### A table of density and mean nearest-neighbour distance for crystals that contain tin

For 16 crystals that contain tin, the density and mean nearest-neighbour distance were calculated with TM. The calculations were done in VASP 6.6.1. The table shows the results.

```
crystal                density (g/cm³)  mean nearest-neighbour distance (Å)
Sn3PbTe4 (Pm-3m)                  7.03                               3.1653
SnSb (rock salt)                  7.20                               3.0262
Sn4TeSe3 (Cmmm)                   6.32                               2.9867
SiSnPb2Sb4 (I-4)                  8.06                               2.8843
MnSn2 (P4/mmm)                    7.53                               2.7602
NiCuAg2Sn2 (Immm)                 9.18                               2.6511
InNiSn (half-Heusler)             8.46                               2.6504
Fe2IrSn (F-43m)                  12.33                               2.6439
La2SnPbO2 (P4mm)                  7.55                               2.6359
La4Sn3PbO4 (I4mm)                 7.10                               2.6214
Mo3Sn (Pm-3n)                    10.26                               2.6181
Ni5AuSn6 (R-3)                    9.49                               2.5417
Ag2HgSnSe2S2 (Fmm2)               6.05                               2.5020
Ag2HgSnSe2S2 (Cm)                 6.07                               2.4987
SnO2 (fluorite)                   7.53                               2.2098
SiSnPb2O8 (Immm)                  7.89                               1.9233
```

I could not find a clear trend between the mean nearest-neighbour distance and the density in this table.